Calculations with PBEsol+D3, performed in GPAW, yield the density and lattice parameter a of the 8 crystals of the Cu3Au type listed below.

| crystal | density (g/cm³) | a (Å) |
|---|---|---|
| AlCu3 | 7.8 | 3.59 |
| TiRh3 | 11.0 | 3.77 |
| NbRu3 | 11.8 | 3.82 |
| Al3Cu | 4.2 | 3.86 |
| PtMo3 | 13.6 | 3.89 |
| Ag3Au | 13.3 | 4.02 |
| Ti3Nb | 6.0 | 4.02 |
| InAg3 | 10.7 | 4.09 |

A relation between the lattice parameter a and the density is not apparent from these data. Of all crystals listed, InAg3 has the largest lattice parameter a (4.09 Å) and AlCu3 the smallest (3.59 Å).